# Calculated volume per atom and minimum optical phonon frequency for a set of crystals of space group I4_1/amd

Here we give the volume per atom and minimum optical phonon frequency for 6 crystals of space group I4_1/amd. These are calculated values, obtained with r2SCAN in the unnamed code. Keep in mind that the mean atomic mass is taken from the formula and is not an output of the calculations.

| crystal | volume per atom (Å³) | mean atomic mass (u) | min. optical phonon at Γ (cm⁻¹) |
|---|---|---|---|
| TiNbC2 | 10.713 | 41 | 226 |
| MgHfN2 | 11.155 | 58 | 133 |
| HfNbC2 | 11.816 | 74 | 172 |
| LaPO4 | 13.791 | 39 | 106 |
| LaGa2 | 23.805 | 93 | 57 |
| Sn | 27.560 | 119 | 49 |

Sn and TiNbC2 mark the lower and upper limits of the minimum optical phonon frequency, with 49 cm⁻¹ and 226 cm⁻¹ respectively. Where the minimum optical phonon frequency is higher, the volume per atom is usually smaller. The trend has exceptions. HfNbC2 has a higher minimum optical phonon frequency than MgHfN2 (172 cm⁻¹ against 133 cm⁻¹), yet its volume per atom, 11.816 Å³, is larger than that of MgHfN2, 11.155 Å³.